# Electron affinity, mean nearest-neighbour distance and ionisation energy of films that contain copper, calculated values

For 9 films that contain copper, the electron affinity, mean nearest-neighbour distance and ionisation energy were computed with r2SCAN in GPAW 26.7.0. The table shows them.

\begin{tabular}{lrrrrr}
\hline
crystal & crystal structure & film & electron affinity (eV) & mean nearest-neighbour distance (Å) & ionisation energy (eV) \\
\hline
GaCuS2(110) & I-42d & 5.6 Å & 4.49 & 2.24 & 5.7 \\
InCuSe2(110) & I-42d & 4.1 Å & 3.83 & 2.44 & 5.5 \\
CuBr(110) & zinc blende & 6.1 Å & 4.04 & 2.38 & 5.4 \\
Cu2HgI4(101) & I-42m & 16.2 Å & 4.24 & 2.62 & 5.4 \\
InCuSeS(010) & Cc & 8.0 Å & 4.24 & 2.34 & 5.2 \\
CuGeAsSe(11-20) & R3m & 7.9 Å & 4.77 & 2.37 & 5.2 \\
TlCuSe2(110) & I-42d & 6.2 Å & 4.75 & 2.41 & 5.1 \\
ScCuTe2(11-20) & P3m1 & 6.4 Å & 4.31 & 2.63 & 5.0 \\
Cu2O(111) & Pn-3m & 9.8 Å & 4.15 & 1.84 & 4.8 \\
\hline
\end{tabular}

For this set, the mean nearest-neighbour distance and the electron affinity appear unrelated. InCuSe2(110) and TlCuSe2(110) have nearly the same mean nearest-neighbour distance (2.44 Å and 2.41 Å) but clearly different electron affinities (3.83 eV and 4.75 eV). Of the crystals in the table, ScCuTe2(11-20) has the largest mean nearest-neighbour distance, 2.63 Å, and Cu2O(111) the smallest mean nearest-neighbour distance, 1.84 Å.